Listed: 7 point defects in crystals that contain strontium, with their distance to the site's neighbours, change in volume per atom and maximum gap near the Fermi level from PBE calculations in GPAW.

```
crystal	crystal structure	defect	mean distance to neighbours (Å)	change in volume (%)	max. gap near the Fermi level (eV)
SrI2	Pnma	S-doped, cell of 24 atoms	3.01	-1.01	3.322
SrS	rock salt	Ba-doped, cell of 32 atoms	3.11	1.31	2.511
Sr2CaO3	P-3m1	8.33% N, −2.4% biaxial strain in the (0001) plane	2.54	0.73	2.445
SrTiO3	cubic perovskite	K-doped, cell of 35 atoms	2.84	0.20	1.891
BaSrTi2O6	P4mm	Zr-doped, cell of 30 atoms	2.09	2.14	1.884
Sr2TiSnO6	I4/m	V-doped, cell of 40 atoms	1.97	-0.27	1.833
Sr2NCl	R-3m	25% O	2.65	-2.14	1.717
```

Distance to the site's neighbours and maximum gap near the Fermi level mostly rise together: a larger distance to the site's neighbours usually means a larger maximum gap near the Fermi level. An exception: the distance to the site's neighbours of Sr2NCl with 25% O is larger than that of Zr-doped BaSrTi2O6 (2.65 Å against 2.09 Å), but its maximum gap near the Fermi level is smaller (1.717 eV against 1.884 eV). Average maximum gap near the Fermi level of the 3 crystals that contain titanium: 1.869 eV. Of the others: 2.499 eV.